11 crystals of three elements. Columns: volume per atom and minimum direct gap. Values calculated with SCAN, run in VASP. Mean atomic mass: taken from the formula, not computed.

| crystal | structure | volume per atom (Å³) | mean atomic mass (u) | minimum direct gap (eV) |
|---|---|---|---|---|
| LiMgN | half-Heusler | 10.087 | 15.1 | 3.1 |
| NaNbO3 | P4mm | 12.721 | 32.8 | 2.9 |
| SrCaO2 | P4/mmm | 17.359 | 39.9 | 1.4 |
| InAlN2 | R3m | 12.867 | 42.5 | 1.2 |
| YClO | P4/nmm | 16.752 | 46.8 | 5.6 |
| ZrSeS | Imma | 25.049 | 67.4 | 0.3 |
| Zn2TeS | P3m1 | 23.743 | 72.6 | 0.7 |
| Cu2PbO2 | C2/c | 14.880 | 73.3 | 0.9 |
| KSnAs | P6_3mc | 31.456 | 77.6 | 0.6 |
| PbClF | P4/nmm | 20.206 | 87.2 | 3.8 |
| AlIn2Sb3 | I-4m2 | 32.798 | 103.7 | 0.3 |

Where the volume per atom is larger, the minimum direct gap is mostly smaller. PbClF vs InAlN2: the volume per atom of PbClF is larger (20.206 Å³ vs 12.867 Å³), its minimum direct gap larger (3.8 eV vs 1.2 eV). Contrary to the trend.